# Volume per atom, density and maximum zone-centre phonon frequency without LO shift of crystals of space group Pmm2

The following table gives the volume per atom, density and maximum zone-centre phonon frequency without LO shift of 9 crystals of space group Pmm2. The values are results of SevenNet-0 calculations carried out in SevenNet. The column of mean atomic mass derives from the formula alone, not from the calculations.

```json
[
  {"crystal": "CaSe3", "volume per atom (Å³)": 26.0, "mean atomic mass (u)": 69.25, "density (g/cm³)": 4.4, "max. phonon at Γ, no LO shift (cm⁻¹)": 223},
  {"crystal": "Ca2NbBiO6", "volume per atom (Å³)": 17.0, "mean atomic mass (u)": 47.80, "density (g/cm³)": 4.7, "max. phonon at Γ, no LO shift (cm⁻¹)": 778},
  {"crystal": "MgZr2PbO6", "volume per atom (Å³)": 14.9, "mean atomic mass (u)": 50.99, "density (g/cm³)": 5.7, "max. phonon at Γ, no LO shift (cm⁻¹)": 754},
  {"crystal": "CaZr2PbO6", "volume per atom (Å³)": 14.9, "mean atomic mass (u)": 52.57, "density (g/cm³)": 5.8, "max. phonon at Γ, no LO shift (cm⁻¹)": 769},
  {"crystal": "SrZr2PbO6", "volume per atom (Å³)": 15.0, "mean atomic mass (u)": 57.33, "density (g/cm³)": 6.3, "max. phonon at Γ, no LO shift (cm⁻¹)": 768},
  {"crystal": "BaSrZrPbO6", "volume per atom (Å³)": 15.7, "mean atomic mass (u)": 61.94, "density (g/cm³)": 6.6, "max. phonon at Γ, no LO shift (cm⁻¹)": 707},
  {"crystal": "HfSnPb2O6", "volume per atom (Å³)": 14.4, "mean atomic mass (u)": 80.76, "density (g/cm³)": 9.3, "max. phonon at Γ, no LO shift (cm⁻¹)": 691},
  {"crystal": "VW2MoC4", "volume per atom (Å³)": 10.2, "mean atomic mass (u)": 70.33, "density (g/cm³)": 11.4, "max. phonon at Γ, no LO shift (cm⁻¹)": 744},
  {"crystal": "TaW2MoC4", "volume per atom (Å³)": 10.9, "mean atomic mass (u)": 86.58, "density (g/cm³)": 13.2, "max. phonon at Γ, no LO shift (cm⁻¹)": 690}
]
```

Ca2NbBiO6 shows the highest maximum zone-centre phonon frequency without LO shift in the table (778 cm⁻¹), CaSe3 the lowest (223 cm⁻¹). On the whole, the maximum zone-centre phonon frequency without LO shift is lower where the mean atomic mass is higher.

The tendency fails for HfSnPb2O6 relative to CaSe3: the mean atomic mass is higher for HfSnPb2O6 (80.76 u, as against 69.25 u), whereas the maximum zone-centre phonon frequency without LO shift is higher (691 cm⁻¹, as against 223 cm⁻¹). For CaSe3 and VW2MoC4 the mean atomic mass is nearly equal (69.25 u, 70.33 u), while the maximum zone-centre phonon frequency without LO shift differs markedly (223 cm⁻¹, 744 cm⁻¹). Substituting one element down its group changes the maximum zone-centre phonon frequency without LO shift irregularly: MgZr2PbO6 754 cm⁻¹, CaZr2PbO6 769 cm⁻¹, SrZr2PbO6 768 cm⁻¹. For the 6 crystals that contain oxygen, the mean maximum zone-centre phonon frequency without LO shift comes to 744 cm⁻¹. The remaining crystals average 552 cm⁻¹.